A table of electron affinity, band gap and ionisation energy for single layers

Here we have 18 single layers. For each one the table gives the electron affinity, band gap and ionisation energy. These are calculated values, from HSE06 runs in VASP 6.6.1. All structures had already been relaxed with PBE. The calculations here used those structures.

| crystal | electron affinity (eV) | band gap (eV) | ionisation energy (eV) |
|---|---|---|---|
| SiP | 3.6 | 2.650 | 6.277 |
| Hf4TeSe4S3 | 4.8 | 0.706 | 5.503 |
| GeO2 | 5.0 | 4.873 | 9.841 |
| Hg2SnBr6 | 4.6 | 2.420 | 7.048 |
| Hf3SeS5 | 4.9 | 1.852 | 6.705 |
| SnBrN | 4.8 | 2.279 | 7.054 |
| Sr3CaCd4Br16 | 3.8 | 4.449 | 8.227 |
| Zr2PtSnSe8 | 5.2 | 0.932 | 6.122 |
| SbN | 2.8 | 2.640 | 5.460 |
| As4Se5S | 3.5 | 2.695 | 6.157 |
| Ga2In2Te2SeS | 4.0 | 2.002 | 6.048 |
| MnBi2Se4 | 4.5 | 1.424 | 5.931 |
| Hf3Te2SeS3 | 4.6 | 0.850 | 5.444 |
| CdCl2 | 3.7 | 5.334 | 8.998 |
| NiF2 | 3.7 | 6.114 | 9.825 |
| In8TeSe4S3 | 4.2 | 2.304 | 6.457 |
| NbCoS4 | 4.9 | 1.198 | 6.105 |
| MnF2 | 2.9 | 4.897 | 7.818 |

A rough rule holds in this set. A higher ionisation energy tends to come with a larger band gap. Treat it as a tendency only. The trend does not hold for every pair. Compare Hf3SeS5 with SbN. The ionisation energy of Hf3SeS5 is 6.705 eV, that of SbN is 5.460 eV. But the band gap of Hf3SeS5 is smaller, at 1.852 eV against 2.640 eV. For GeO2 the ionisation energy is 9.841 eV. No crystal in the table goes above that. For Hf3Te2SeS3 it is 5.444 eV, and none goes below. Compare two groups. Group one: the 8 crystals that contain selenium, with a mean ionisation energy of 6.046 eV. Group two: the rest, with 7.665 eV.